**Films with (001) faces, band gap, ionisation energy and electron affinity**

Here you find 16 films with (001) faces, each with its band gap, ionisation energy and electron affinity. These numbers come from PBEsol calculations run in GPAW.

```
crystal        crystal structure                    film  band gap (eV)  ionisation energy (eV)  electron affinity (eV)
ZrHfO4(001)               P2_1/c                   8.0 Å            3.4                    6.39                    3.02
KI(001)                rock salt                  17.5 Å            4.0                    5.72                    1.75
PbSO3(001)                  Pnma                   6.8 Å            3.4                    6.14                    2.73
ZnSnO3(001)                 C2/m                  22.6 Å            1.7                    7.74                    6.04
ZrO2(001)                 rutile                   4.8 Å            2.5                    4.67                    2.15
K3SbS4(001)                I-43m                  19.2 Å            2.1                    5.80                    3.73
TaFeO4(001)               P2_1/c                   5.1 Å            0.2                    5.95                    5.72
BaI2(001)                   Pnma                   5.3 Å            4.1                    6.79                    2.68
BaSeS3(001)               P2_1/m                  20.4 Å            0.9                    4.91                    4.03
Sb2O3(001)                  Pccn                   8.1 Å            2.1                    5.79                    3.68
Bi2O3(001)               P-42_1c                   8.3 Å            1.8                    6.29                    4.51
Mg2PbSe3(001)                  –  9 Å, Mg at the surface            0.3                    5.00                    4.73
Na3AlP2(001)                Ibam                   6.7 Å            0.9                    4.02                    3.07
InS(001)                    Pnnm                   7.9 Å            1.2                    5.56                    4.31
Si(001)                  diamond        21.7 Å, H-capped            0.7                    4.76                    4.08
MgSiO3(001)                 C2/m                  16.5 Å            2.8                    6.10                    3.27
```

Looking at the electron affinity column, the values range from 1.75 eV for KI(001) up to 6.04 eV for ZnSnO3(001). Crystals with a larger electron affinity mostly have a smaller band gap. ZnSnO3(001) and Si(001) go against this tendency. With an electron affinity of 6.04 eV, ZnSnO3(001) is above Si(001) (4.08 eV), while the band gap of ZnSnO3(001), 1.7 eV, is larger than that of Si(001), 0.7 eV. Bi2O3(001) and Na3AlP2(001) form a further exception: Bi2O3(001) has the larger electron affinity of the two (4.51 eV against 3.07 eV), but its band gap is larger than that of Na3AlP2(001) (1.8 eV against 0.9 eV). ZrHfO4(001) and Na3AlP2(001) have nearly the same electron affinity (3.02 eV and 3.07 eV), but clearly different values of the band gap: 3.4 eV and 0.9 eV.